The table below lists the outward shift of the neighbours and maximum shift of a host atom of 11 nitrogen vacancies in crystals that contain nitrogen, all of which were calculated with GFN1-xTB in tblite.

```
crystal    crystal structure                                               defect  mean outward shift of neighbours (Å)  max. shift of a host atom (Å)
ZrTi5N6                 C2/m  N vacancy (next to 5 Ti and 1 Zr), cell of 35 atoms                                -0.074                           0.12
Ti4C3N                  R-3m                          N vacancy, cell of 31 atoms                                -0.002                           0.02
Ti2VCN2                 P3m1   N vacancy (next to 3 Ti and 3 V), cell of 23 atoms                                -0.047                           0.10
HfSi4GeN8                 Pm            N vacancy (site 8 of 8), cell of 41 atoms                                -0.222                           0.22
TiN                NiAs type                          N vacancy, cell of 35 atoms                                -0.034                           0.07
Ti2N                I4_1/amd                          N vacancy, cell of 29 atoms                                -0.030                           0.09
HfTi3CN3                 R3m            N vacancy (site 3 of 3), cell of 31 atoms                                -0.046                           0.07
B5As2N3                  R3m            N vacancy (site 3 of 3), cell of 39 atoms                                -1.606                           1.61
B2PN                     R3m                          N vacancy, cell of 27 atoms                                -0.416                           1.66
Si2GeN4                 Imma  N vacancy (next to 2 Ge and 2 Si), cell of 27 atoms                                 0.018                           0.18
B3PN2                     Cm            N vacancy (site 3 of 4), cell of 35 atoms                                -0.383                           1.59
```

In most cases, the crystals with a larger outward shift of the neighbours are the ones whose maximum shift of a host atom is smaller, so the two properties tend to change in opposite directions. When the N vacancy in Si2GeN4 and the N vacancy in HfTi3CN3 are compared, the tendency is reversed: the N vacancy in Si2GeN4 has the larger outward shift of the neighbours, 0.018 Å against -0.046 Å, yet its maximum shift of a host atom is larger, 0.18 Å against 0.07 Å. At 1.66 Å, the maximum shift of a host atom of the N vacancy in B2PN is the largest in the table, whereas the N vacancy in Ti4C3N has the smallest maximum shift of a host atom, with 0.02 Å.